## Computed maximum zone-centre phonon frequency without LO shift, mean nearest-neighbour distance and minimum optical phonon frequency for a set of crystals of space group C2

Each row of the table is one of 7 crystals of space group C2, with its maximum zone-centre phonon frequency without LO shift, mean nearest-neighbour distance and minimum optical phonon frequency as obtained from PBE calculations in VASP.

| crystal | max. phonon at Γ, no LO shift (cm⁻¹) | mean nearest-neighbour distance (Å) | min. optical phonon at Γ (cm⁻¹) |
|---|---|---|---|
| MgHfSi2O7 | 1116 | 1.72 | 84.7 |
| Li2HfMoO6 | 737 | 1.97 | 76.4 |
| NaLiTaNbO6 | 746 | 2.00 | 67.8 |
| Al2In2SbAs2P | 394 | 2.51 | 59.7 |
| In2SeS2 | 304 | 2.62 | 50.1 |
| HfSiGe2O8 | 1022 | 1.72 | 38.4 |
| CdHg2Te3 | 172 | 2.75 | 16.2 |

As a general tendency, the mean nearest-neighbour distance and the maximum zone-centre phonon frequency without LO shift move in opposite directions: crystals whose mean nearest-neighbour distance is larger usually have a lower maximum zone-centre phonon frequency without LO shift. This does not hold for NaLiTaNbO6 and Li2HfMoO6. Although NaLiTaNbO6 has the larger mean nearest-neighbour distance of the two (2.00 Å against 1.97 Å), its maximum zone-centre phonon frequency without LO shift is higher, at 746 cm⁻¹ against 737 cm⁻¹.